The volume per atom, formation energy, band gap and density of 8 crystals of space group I-4m2 that contain tin were calculated with LAK, using VASP 6.6.1, and are collected in the table.

<table>
<tr><th>crystal</th><th>volume per atom (Å³)</th><th>formation energy (eV/atom)</th><th>band gap (eV)</th><th>density (g/cm³)</th></tr>
<tr><td>SiSn</td><td>22.1</td><td>0.70</td><td>0.00</td><td>5.5</td></tr>
<tr><td>Ta2Ge2SnC</td><td>22.4</td><td>0.26</td><td>0.00</td><td>7.9</td></tr>
<tr><td>GeSn</td><td>24.7</td><td>0.43</td><td>0.00</td><td>6.4</td></tr>
<tr><td>Si2Ge2SnC</td><td>19.9</td><td>0.52</td><td>0.00</td><td>4.6</td></tr>
<tr><td>Si3Ge5Sn2</td><td>25.2</td><td>0.10</td><td>0.54</td><td>4.5</td></tr>
<tr><td>Si5Sn</td><td>22.8</td><td>0.12</td><td>0.79</td><td>3.2</td></tr>
<tr><td>Si9Sn</td><td>21.8</td><td>0.08</td><td>0.80</td><td>2.8</td></tr>
<tr><td>HfSi2SnO8</td><td>10.7</td><td>-2.98</td><td>3.86</td><td>6.2</td></tr>
</table>

In most cases, the band gap is smaller where the formation energy is higher. Si5Sn and Si3Ge5Sn2 depart from this tendency. Si5Sn has the higher formation energy (0.12 eV/atom against 0.10 eV/atom), yet its band gap (0.79 eV) is larger than that of Si3Ge5Sn2 (0.54 eV). The formation energy of SiSn, 0.70 eV/atom, is the highest formation energy in the set. At the other end lies HfSi2SnO8, with -2.98 eV/atom.